Density and volume per atom for a set of crystals that contain carbon

This table holds calculated density and volume per atom for 20 crystals that contain carbon. The calculations used PET-MAD-S 1.6 and were run in UPET. The atomic mass column is taken from the formula. It was not calculated.

| crystal | structure | mean atomic mass (u) | density (g/cm³) | volume per atom (Å³) |
|---|---|---|---|---|
| Ta4VCN4 | Cm | 84 | 13.3 | 10.53 |
| Zr3HfC2N2 | Cmmm | 63 | 8.4 | 12.48 |
| HfTaC2 | P-4m2 | 96 | 10.7 | 14.85 |
| Sn2C3 | R3m | 55 | 6.3 | 14.37 |
| Ti3SiC2 | P6_3/mmc | 33 | 4.5 | 12.08 |
| Ta2VW3C6 | Cm | 86 | 13.5 | 10.62 |
| VWCS | R3m | 70 | 9.2 | 12.54 |
| La3TlC | Pm-3m | 127 | 7.5 | 28.19 |
| ZrTaC2 | I4_1/amd | 74 | 10.2 | 12.03 |
| Ti2NbCN2 | Imm2 | 38 | 6.2 | 10.24 |
| Cs4PdPtC4 | P-3m1 | 88 | 5.0 | 29.14 |
| MgBeC | half-Heusler | 15 | 2.5 | 9.93 |
| HfTa5C6 | P-3m1 | 96 | 14.1 | 11.30 |
| MgSnCS | R3m | 47 | 3.8 | 20.53 |
| GePb6C5 | R3 | 115 | 9.1 | 20.89 |
| Nb2WCN2 | P3m1 | 68 | 10.5 | 10.82 |
| Ca3Hf3Cd2C2 | P-4m2 | 90 | 7.2 | 20.89 |
| Si6GeC | P-42m | 32 | 3.0 | 17.45 |
| Ti3Mo3C2N4 | P3m1 | 43 | 7.0 | 10.13 |
| Ba2Na2CS | P-6m2 | 61 | 4.0 | 25.18 |

A higher density tends to go with a higher mean atomic mass. This is a tendency, not a strict rule. Ta4VCN4 and La3TlC go against this tendency. Ta4VCN4 has the higher density of the two (13.3 g/cm³ against 7.5 g/cm³). Yet its mean atomic mass is lower: 84 u against 127 u. La3TlC is less dense than Ta4VCN4 even though its atoms are heavier. This is because its atoms take up more room, at 28.19 Å³ per atom against 10.53 Å³. Of all crystals listed, HfTa5C6 has the highest density (14.1 g/cm³) and MgBeC the lowest (2.5 g/cm³).

Some of these crystals exist only on paper. Calculations like these cannot show whether all of them can be made.